## Crystals that contain rubidium: volume per atom and density

Using PBE as implemented in VASP, the volume per atom and density of 18 crystals that contain rubidium were calculated. The results are shown below. The mean atomic mass is taken from the formula of each crystal, not from the calculations.

| crystal | volume per atom (Å³) | density (g/cm³) | mean atomic mass (u) |
|---|---|---|---|
| Rb2ScCdC6N6 (Fm-3m) | 24.7 | 2.0 | 30 |
| RbHO (P2_1/m) | 18.1 | 3.1 | 34 |
| RbPtH6 (Pm-3m) | 8.6 | 6.9 | 36 |
| Rb2N3Cl (P6/mmm) | 18.9 | 3.6 | 41 |
| RbVO2 (P4/mmm) | 13.4 | 5.2 | 42 |
| RbN (I4/mmm) | 28.5 | 2.9 | 50 |
| RbGeN (P4/nmm) | 29.2 | 3.3 | 57 |
| RbZr2Si3 (Cm) | 26.1 | 3.7 | 59 |
| RbNaAs (P6_3/mmc) | 32.4 | 3.1 | 61 |
| Rb4S3 (Pm-3m) | 42.9 | 2.4 | 63 |
| RbTi (WC type) | 30.2 | 3.7 | 67 |
| RbCu2 (fluorite) | 36.8 | 3.2 | 71 |
| Rb3Cl (I4/mmm) | 60.7 | 2.0 | 73 |
| Rb3Zn (I4/mmm) | 64.8 | 2.1 | 80 |
| Rb3Ag (P-6m2) | 70.3 | 2.2 | 91 |
| Rb2Hg (P4/mmm) | 60.9 | 3.4 | 124 |
| RbPt3 (P6_3/mmc) | 27.8 | 10.0 | 168 |
| RbBi3 (P6/mmm) | 35.1 | 8.4 | 178 |

Crystals with a larger volume per atom mostly also have a higher mean atomic mass. Rb4S3 goes against this trend. Its volume per atom is larger than that of RbPt3, 42.9 Å³ against 27.8 Å³. Yet its mean atomic mass is lower, 63 u against 168 u. At 70.3 Å³, the volume per atom of Rb3Ag is the largest listed here. The smallest value, 8.6 Å³, is that of RbPtH6.

Volumes from PBE tend to be a little larger than measured, which makes the densities slightly too low.